Results for films that contain aluminium: mean nearest-neighbour distance and surface energy

I have now computed mean nearest-neighbour distance and surface energy for 10 films that contain aluminium with PET-OMAD-S, running UPET, and the results are collected in the following table.

\begin{tabular}{lrrrr}
\hline
crystal & crystal structure & film & mean nearest-neighbour distance (Å) & surface energy (J/m²) \\
\hline
AlCuTe2(110) & I-42d & 8.6 Å & 2.5423 & 0.4 \\
Al2Ga3Sb4As(100) & Imm2 & 8.6 Å & 2.5882 & 0.6 \\
AlGa4SbAs4(010) & Cm & 8.1 Å & 2.4612 & 0.6 \\
AlGa2As3(100) & Imm2 & 10.0 Å & 2.4392 & 0.7 \\
AlGa2In2P5(010) & Cm & 7.9 Å & 2.3730 & 0.8 \\
Al5Cd(001) & P2/m & 21.6 Å & 2.8537 & 0.9 \\
Al2GaP2N(100) & Imm2 & 9.0 Å & 2.1216 & 1.0 \\
Al2RuN3(010) & Pmmn & 8.3 Å & 2.0093 & 1.2 \\
GaAlN2(11-20) & P3m1 & 6.3 Å & 1.8440 & 2.1 \\
GaAl3N4(11-20) & P3m1 & 7.8 Å & 1.8516 & 2.2 \\
\hline
\end{tabular}

- As far as I can see, the surface energy tends to run against the mean nearest-neighbour distance: where the mean nearest-neighbour distance is larger, the surface energy is usually lower.
- The trend does not hold for Al5Cd(001) and AlGa4SbAs4(010). Although the mean nearest-neighbour distance of Al5Cd(001) is larger (2.8537 Å compared with 2.4612 Å), its surface energy of 0.9 J/m² is higher than the 0.6 J/m² of AlGa4SbAs4(010).
- The surface energy ranges from 0.4 J/m² for AlCuTe2(110) to 2.2 J/m² for GaAl3N4(11-20).